The density of states near the Fermi level, volume per atom, formation energy and maximum zone-centre phonon frequency without LO shift of 10 crystals that contain silver were calculated with r2SCAN in the unnamed code and are tabulated below.

```
crystal	structure	DOS within 0.2 eV of the Fermi level (states/eV per atom)	volume per atom (Å³)	formation energy (eV/atom)	max. phonon at Γ, no LO shift (cm⁻¹)
NaSc2AgTe4	P4/mmm	0.234	26.66	-1.005	237.0
LaAg2	P6/mmm	0.783	24.71	-0.294	148.6
La2TlCdAg4	P4/mmm	0.656	23.57	-0.281	134.8
InCuAg	half-Heusler	0.368	19.08	0.094	178.4
Al3Ag2	P-3m1	0.274	17.63	0.051	299.4
Al3Ag	P-6m2	0.355	16.32	0.005	327.4
TiAgPtRu	F-43m	0.864	15.29	-0.243	196.6
ZnAgPt2	P4/mmm	0.307	15.25	-0.338	214.3
AlCuAg2	I-4m2	0.300	15.11	-0.018	229.2
LiAgB2C2	P-3m1	0.047	8.75	-0.062	1123.2
```

In most cases the maximum zone-centre phonon frequency without LO shift is lower where the density of states near the Fermi level is higher. The tendency does not hold for Al3Ag and NaSc2AgTe4: the density of states near the Fermi level of Al3Ag is higher (0.355 states/eV per atom against 0.234 states/eV per atom), while its maximum zone-centre phonon frequency without LO shift is higher (327.4 cm⁻¹ against 237.0 cm⁻¹). LiAgB2C2 has the highest maximum zone-centre phonon frequency without LO shift in the table, at 1123.2 cm⁻¹, and La2TlCdAg4 the lowest, at 134.8 cm⁻¹.